**Worked example on crystals of three elements: density of states near the Fermi level, c-axis Drude plasma energy and minimum optical phonon frequency**

For this exercise, the density of states near the Fermi level, c-axis Drude plasma energy and minimum optical phonon frequency of 9 crystals of three elements were calculated with PBE, using VASP, and collected in the table below.

| crystal | DOS within 0.2 eV of the Fermi level (states/eV per atom) | c-axis Drude plasma energy (eV) | min. optical phonon at Γ (cm⁻¹) |
|---|---|---|---|
| ZrTiN2 (P4/mmm) | 0.435 | 7.573 | 217 |
| NiIrRu2 (P3m1) | 1.060 | 6.005 | 104 |
| LaCu2Si2 (I4/mmm) | 0.287 | 4.848 | 95 |
| TaNb2Ru3 (P4/mmm) | 1.028 | 4.828 | -80 |
| MoSiC2 (P-4m2) | 0.702 | 4.776 | 202 |
| NiAgSn2 (P-3m1) | 0.447 | 4.682 | 93 |
| Mn2CoNi (P4/mmm) | 0.729 | 4.230 | 189 |
| NbSiC2 (P-4m2) | 0.667 | 3.750 | 195 |
| MoSiGe (I4mm) | 0.137 | 2.476 | 193 |

The c-axis Drude plasma energy was highest for ZrTiN2 and lowest for MoSiGe, with values of 7.573 eV and 2.476 eV. Sorting the crystals by c-axis Drude plasma energy left their density of states near the Fermi level values in no recognisable order. The negative entries in the table were imaginary frequencies written as negative numbers. They showed that the structure was not stable in this form.